For 14 films with (010) faces that contain aluminium, we calculated the mean nearest-neighbour distance and band gap with PBEsol, using Quantum ESPRESSO 7.5. The results are collected in the table that follows.

| crystal | crystal structure | film | mean nearest-neighbour distance (Å) | band gap (eV) |
|---|---|---|---|---|
| Li3Al2GaO6(010) | C2/m | 8.5 Å | 1.8896 | 3.412 |
| AlPt2Ge3(010) | – | 12 Å, Al at the surface | 2.4667 | 0.000 |
| Al3SbAs2(010) | Imm2 | 12.4 Å | 2.4855 | 0.490 |
| ZnAl4Ag2Pd(010) | Amm2 | 4.5 Å | 2.5740 | 0.000 |
| Al3InN4(010) | Cm | 6.4 Å | 1.8629 | 1.794 |
| AlIn5As6(010) | Cm | 12.8 Å | 2.5601 | 0.727 |
| AlInO3(010) | Cc | 9.1 Å | 1.7994 | 2.127 |
| GaAlN2(010) | Pmc2_1 | 10.9 Å | 1.8683 | 2.285 |
| AlGa2N3(010) | Imm2 | 9.5 Å | 1.8824 | 2.078 |
| TiTaAl3Co(010) | Amm2 | 3.7 Å | 2.4611 | 0.000 |
| Al3Ni(010) | C2/m | 8.3 Å | 2.5306 | 0.000 |
| TiTaAl4(010) | Amm2 | 5.9 Å | 2.7365 | 0.000 |
| ScAl5N6(010) | C2/m | 8.8 Å | 1.9567 | 0.714 |
| GaAl3N4(010) | Cm | 7.8 Å | 1.8506 | 2.447 |

The mean nearest-neighbour distance ranges from 1.7994 Å for AlInO3(010) up to 2.7365 Å for TiTaAl4(010). Crystals with a larger band gap tend to have a smaller mean nearest-neighbour distance. The tendency does not hold everywhere. Compared with TiTaAl3Co(010), AlIn5As6(010) has a larger band gap (0.727 eV against 0.000 eV) but a larger mean nearest-neighbour distance (2.5601 Å against 2.4611 Å). Although AlIn5As6(010) and ScAl5N6(010) share almost the same band gap, 0.727 eV and 0.714 eV, the mean nearest-neighbour distance of AlIn5As6(010) is 2.5601 Å and that of ScAl5N6(010) is 1.9567 Å.